## Crystals that contain lanthanum: minimum optical phonon frequency, volume per atom and maximum zone-centre phonon frequency without LO shift

Below are the minimum optical phonon frequency, volume per atom and maximum zone-centre phonon frequency without LO shift of 7 crystals that contain lanthanum. Each value was computed with PBE in SIESTA.

| crystal | structure | min. optical phonon at Γ (cm⁻¹) | volume per atom (Å³) | max. phonon at Γ, no LO shift (cm⁻¹) |
|---|---|---|---|---|
| Ba3LaBi2 | Immm | 39 | 42.840 | 98 |
| CaLa | P4/mmm | 104 | 39.276 | 146 |
| LaZnSbSe | P4/nmm | 54 | 26.554 | 184 |
| LaCu2 | P6/mmm | 124 | 20.843 | 191 |
| LaGa2 | P6/mmm | 34 | 24.304 | 228 |
| CsLaS2 | R-3m | 54 | 33.194 | 235 |
| LaScTa2O8 | P2 | 49 | 13.093 | 785 |

Ba3LaBi2 has the largest volume per atom in the table (42.840 Å³). The smallest volume per atom is found for LaScTa2O8 (13.093 Å³). In most of the table, where the maximum zone-centre phonon frequency without LO shift is higher, the volume per atom is smaller. CsLaS2 and LaCu2 run against this tendency. Although the maximum zone-centre phonon frequency without LO shift of CsLaS2 is higher, 235 cm⁻¹ as against 191 cm⁻¹, its volume per atom (33.194 Å³) is larger than that of LaCu2 (20.843 Å³). The volumes from PBE are usually a little above measured values. As a result, the densities are a little too low.